### Change in volume per atom and distance to the site's neighbours for a set of point defects in crystals that contain tantalum

Collected here are the change in volume per atom and distance to the site's neighbours of 13 point defects in crystals that contain tantalum, as obtained from PET-MAD-S 1.6 calculations in UPET.

```
crystal     crystal structure                                             defect  change in volume (%)  mean distance to neighbours (Å)
Ba2ZrTaO6              P4/mmm                         Na-doped, cell of 30 atoms                  -1.3                           2.9472
TaNb3                   Fm-3m                         Zr-doped, cell of 32 atoms                   0.6                           2.9329
Ta3Al5                   Pmmm  8.33% Zr, +1.2% biaxial strain in the (010) plane                   0.5                           2.9063
Zr5TaGe4                 P4/m                         Sb-doped, cell of 30 atoms                   1.5                           2.8760
ScTaNb2Re2               Imm2                                             25% Zr                   1.8                           2.7305
TaBiSN2                 P-6m2                                             25% Pb                   1.0                           2.3678
Ta5Nb2C7                 C2/m                                            14.3% N                  -0.2                           2.2906
TiTa2C3                 P-3m1                          B-doped, cell of 24 atoms                   0.7                           2.2234
Ti2TaAlC2            P6_3/mmc                                             25% Mg                   2.5                           2.2208
Ta2NbC3                 P-3m1                         Ti-doped, cell of 24 atoms                  -1.0                           2.2111
TaNbC2                   R-3m                          W-doped, cell of 28 atoms                  -0.7                           2.2055
Ta2VN3                    P-6                                           16.7% Hf                   1.0                           2.1839
TaVC2                    R-3m                          W-doped, cell of 28 atoms                  -0.3                           2.1771
```

Within this set, the distance to the site's neighbours and the change in volume per atom do not follow each other in any clear way.